Point defects in crystals that contain nitrogen: calculated change in volume per atom, distance to the site's neighbours and density of states near the Fermi level

Listed below are 9 point defects in crystals that contain nitrogen, each with its change in volume per atom, distance to the site's neighbours and density of states near the Fermi level as calculated with r2SCAN in the unnamed plane-wave code.

```
crystal   crystal structure                      defect  change in volume (%)  mean distance to neighbours (Å)  DOS within 0.4 eV of the Fermi level (states/eV per atom)
Hf5C3N2                R-3m   O-doped, cell of 30 atoms                -0.384                            2.386                                                       0.21
Ti2N               I4_1/amd   O-doped, cell of 30 atoms                -0.177                            2.081                                                       0.47
NbMoN2                P-6m2  Mn-doped, cell of 36 atoms                -0.024                            2.244                                                       0.37
HfTaN2                 Amm2                    8.33% Zr                 0.144                            2.262                                                       0.31
Ti6CN5                 C2/m                       10% O                 0.279                            2.192                                                       0.38
TaCr3CN3               P3m1   B-doped, cell of 32 atoms                 0.554                            2.177                                                       0.48
HfNbCN                  R3m  Zr-doped, cell of 28 atoms                 1.069                            2.279                                                       0.29
ZrTiN2                 R-3m   B-doped, cell of 32 atoms                 1.193                            2.226                                                       0.35
Ti5C2N3                C2/m   P-doped, cell of 30 atoms                 3.537                            2.308                                                       0.34
```

As a rule, the density of states near the Fermi level tends to be lower where the distance to the site's neighbours is larger. One exception is Mn-doped NbMoN2: its distance to the site's neighbours is larger than that of B-doped ZrTiN2 (2.244 Å against 2.226 Å), yet its density of states near the Fermi level, 0.37 states/eV per atom, is higher than that of B-doped ZrTiN2, 0.35 states/eV per atom. Splitting the table, the 3 crystals that contain hafnium average 2.309 Å in distance to the site's neighbours, and the rest 2.205 Å.